This file covers 6 crystals of space group P4/mmm. Their volume per atom, c-axis phonon-limited resistivity at 300 K, basal-plane product of resistivity and mean free path and formation energy are results of calculations with PBEsol in the unnamed code, not measured values.

<table>
<tr><th>crystal</th><th>volume per atom (Å³)</th><th>c-axis phonon-limited resistivity at 300 K (μΩ cm)</th><th>basal-plane product of resistivity and mean free path (×10⁻¹⁶ Ω m²)</th><th>formation energy (eV/atom)</th></tr>
<tr><td>TaNb</td><td>17.59</td><td>20</td><td>4.409</td><td>-0.0026</td></tr>
<tr><td>NiIr3</td><td>13.18</td><td>9</td><td>4.532</td><td>0.0246</td></tr>
<tr><td>NbPtRu2</td><td>14.53</td><td>13</td><td>7.332</td><td>-0.4084</td></tr>
<tr><td>NbAl3Ni2</td><td>13.23</td><td>14</td><td>12.168</td><td>-0.5617</td></tr>
<tr><td>TiMoSi4</td><td>13.55</td><td>27</td><td>12.558</td><td>-0.5572</td></tr>
<tr><td>SrCuO2</td><td>12.92</td><td>719</td><td>13.503</td><td>-1.7858</td></tr>
</table>

The formation energy and the c-axis phonon-limited resistivity at 300 K broadly move in opposite directions: where the formation energy is higher, the c-axis phonon-limited resistivity at 300 K is usually lower. One case that departs from this is TaNb, whose formation energy of -0.0026 eV/atom exceeds the -0.4084 eV/atom of NbPtRu2, while its c-axis phonon-limited resistivity at 300 K of 20 μΩ cm is higher than the 13 μΩ cm of NbPtRu2. For the 3 crystals that contain niobium, the c-axis phonon-limited resistivity at 300 K averages 16 μΩ cm. The other crystals average 252 μΩ cm. Within the table, the c-axis phonon-limited resistivity at 300 K is highest for SrCuO2, at 719 μΩ cm, and lowest for NiIr3, at 9 μΩ cm.